## Crystals of four elements compared by band gaps

Calculations with PBE+U, run in VASP, provide the band gaps of the 13 crystals of four elements in the table below. PBE provides the relaxed crystal structures that these calculations start from. Unlike the other columns, the mean atomic mass comes from the formula alone, not from the calculations.

<table>
<tr><th>crystal</th><th>structure</th><th>band gap (eV)</th><th>mean atomic mass (u)</th></tr>
<tr><td>Hf2AlAgO6</td><td>P4/mmm</td><td>0.000</td><td>59</td></tr>
<tr><td>VIr2RuO8</td><td>Cmm2</td><td>0.000</td><td>55</td></tr>
<tr><td>BaSrPb2O6</td><td>P4/mmm</td><td>0.000</td><td>74</td></tr>
<tr><td>BaMnBiP</td><td>I4/mmm</td><td>0.184</td><td>108</td></tr>
<tr><td>Ca2ZrHfO6</td><td>I4/m</td><td>3.935</td><td>45</td></tr>
<tr><td>MnZnSeS</td><td>P3m1</td><td>0.838</td><td>58</td></tr>
<tr><td>HfTiPb2O6</td><td>P4/mmm</td><td>2.078</td><td>74</td></tr>
<tr><td>La4MnS6O</td><td>P6_3mc</td><td>2.299</td><td>68</td></tr>
<tr><td>ZrHf2GeO8</td><td>Pmm2</td><td>1.037</td><td>54</td></tr>
<tr><td>Sr2NbVO6</td><td>P4/mmm</td><td>0.000</td><td>42</td></tr>
<tr><td>Ba2SrSn3O9</td><td>P4/mmm</td><td>0.539</td><td>57</td></tr>
<tr><td>AlAuSb4O12</td><td>P2/m</td><td>0.000</td><td>50</td></tr>
<tr><td>ZnGa2PbO6</td><td>P-6m2</td><td>0.000</td><td>51</td></tr>
</table>

Knowing the mean atomic mass of a crystal in this table tells us little about its band gap. Crystals that contain hafnium, 4 in this table, reach a mean band gap of 1.762 eV, while the others average 0.429 eV.